**Table: quasiparticle mass enhancements for crystals that contain nitrogen**

For 17 crystals that contain nitrogen I calculated the quasiparticle mass enhancements with PBEsol+DMFT, using w2dynamics, and the following table sets out the results. I should add that the structures themselves were relaxed earlier with r2SCAN, not with the method used for these values. DMFT describes the paramagnet at 600 K. One column differs from the others: the mean atomic mass is given by the formula, not by the calculations.

```
crystal	mean atomic mass (u)	mass enhancement
YNbN2 (P3m1)	52	1.10
Ti2N (CdI2 type)	37	1.19
Nb2N (P-31m)	67	1.10
TiVN2 (P4/mmm)	32	2.82
VN (rock salt)	32	1.57
Hf2TiN3 (P2_1/m)	74	1.13
VW2CN2 (Amm2)	76	1.07
Nb2CN (Imm2)	53	1.09
HfNbAlN3 (P-3m1)	57	1.10
Ti2N (P-31m)	37	1.21
Ta2VN3 (R32)	76	1.12
Nb4N5 (I4/m)	49	1.07
Ti4AlSiN2 (P-6m2)	34	1.16
TiTaCN (R3m)	64	1.08
TiN (zinc blende)	31	1.15
HfTiCN (R3m)	63	1.10
TiVN (P4/nmm)	38	1.26
```

The 5 crystals that contain vanadium have a mean quasiparticle mass enhancement of 1.57, the others one of 1.12. As a rough rule, the higher the mean atomic mass, the smaller the quasiparticle mass enhancement, with some exceptions. Compare Ta2VN3 and Nb4N5. The mean atomic mass is 76 u for Ta2VN3 and 49 u for Nb4N5, the quasiparticle mass enhancement 1.12 and 1.07. Here the crystal with the higher mean atomic mass has the larger quasiparticle mass enhancement, contrary to the trend.